**Crystals that contain nitrogen: mean nearest-neighbour distance, minimum direct gap, effective electron mass and density**

For 7 crystals that contain nitrogen the table gives mean nearest-neighbour distance, minimum direct gap, effective electron mass and density, each value calculated at the optB88-vdW level with CP2K. Whether all of these crystals can be made is not something this kind of calculation shows, and some of them exist only on paper.

\begin{tabular}{lrrrrr}
\hline
crystal & structure & mean nearest-neighbour distance (Å) & minimum direct gap (eV) & electron mass (mₑ) & density (g/cm³) \\
\hline
YGaN2 & P-4m2 & 2.0967 & 1.6 & 0.21 & 5.153 \\
YSc2InN4 & Pmmm & 2.3196 & 0.8 & 0.31 & 5.678 \\
Ti2BrN2Cl & Pmm2 & 2.1850 & 0.6 & 0.36 & 3.757 \\
AuBiNF & P3m1 & 2.2299 & 0.8 & 0.44 & 9.412 \\
AlB3As2N2 & Pmm2 & 1.6358 & 1.1 & 0.53 & 3.482 \\
Li2CN2 & I4/mmm & 1.5710 & 3.6 & 0.82 & 1.512 \\
ZrIN & R-3m & 2.4719 & 1.8 & 0.89 & 5.927 \\
\hline
\end{tabular}

ZrIN comes out with the largest mean nearest-neighbour distance in the table, 2.4719 Å, while Li2CN2 has the smallest, 1.5710 Å. The mean nearest-neighbour distance and the density go the same way on the whole, in that the larger the one, the higher the other, as a rule rather than without fail. Compare YSc2InN4 with AuBiNF. The mean nearest-neighbour distance is larger for YSc2InN4 (2.3196 Å against 2.2299 Å), but the density of YSc2InN4 is lower (5.678 g/cm³ against 9.412 g/cm³).